# Change in volume per atom and substitution energy computed for chlorine-doped crystals

Calculated change in volume per atom and substitution energy of 16 chlorine-doped crystals (SevenNet-l3i5, SevenNet 0.13.0).

```
crystal,crystal structure,defect,change in volume (%),substitution energy (eV)
AlGaO3,R32,"Cl-doped, cell of 40 atoms",3.4,5.1
Sr2ZrHfO6,I4/m,"Cl-doped, cell of 40 atoms",2.7,3.9
SiGeO4,C2,"Cl-doped, cell of 36 atoms",2.0,3.7
TiN,rock salt,"Cl-doped, cell of 32 atoms",3.5,3.6
SiSn3O8,Cmmm,"Cl-doped, cell of 24 atoms",9.3,3.2
Ca2GeO4,P2_1/c,"Cl-doped, cell of 28 atoms",4.9,3.1
LuGaIn2O6,R3,"Cl-doped, cell of 40 atoms",2.9,2.8
NbRuO4,Cmmm,"Cl-doped, cell of 24 atoms",3.4,2.7
Sc2GaInO6,Cm,"Cl-doped, cell of 30 atoms",5.3,2.1
TiO2,C2,"Cl-doped, cell of 24 atoms",0.6,2.0
Zr2InC,P6_3/mmc,"Cl-doped, cell of 32 atoms",1.3,0.2
Zn2TeS,R3m,"Cl-doped, cell of 28 atoms",2.6,-0.1
MgSn2Se2S,P-3m1,"Cl-doped, cell of 24 atoms",1.6,-0.3
Mg2SeS,P3m1,"Cl-doped, cell of 32 atoms",-0.2,-0.4
BeSe,zinc blende,"Cl-doped, cell of 54 atoms",-0.2,-0.6
Ga7Te10,R32,"Cl-doped, cell of 34 atoms",0.9,-0.9
```

Mean change in volume per atom: 0.4 % for the 3 crystals that contain selenium, 3.3 % for the rest. Substitution energy and change in volume per atom tend to rise together. Compared with Cl-doped Sc2GaInO6, Cl-doped Sr2ZrHfO6 has the higher substitution energy (3.9 eV against 2.1 eV), yet its change in volume per atom of 2.7 % is smaller than the 5.3 % of Cl-doped Sc2GaInO6. Another exception: Cl-doped SiGeO4 exceeds Cl-doped NbRuO4 in substitution energy (3.7 eV against 2.7 eV), while its change in volume per atom of 2.0 % is smaller than the 3.4 % of Cl-doped NbRuO4. All defects are neutral. Their energies are for atoms exchanged with the pure elements.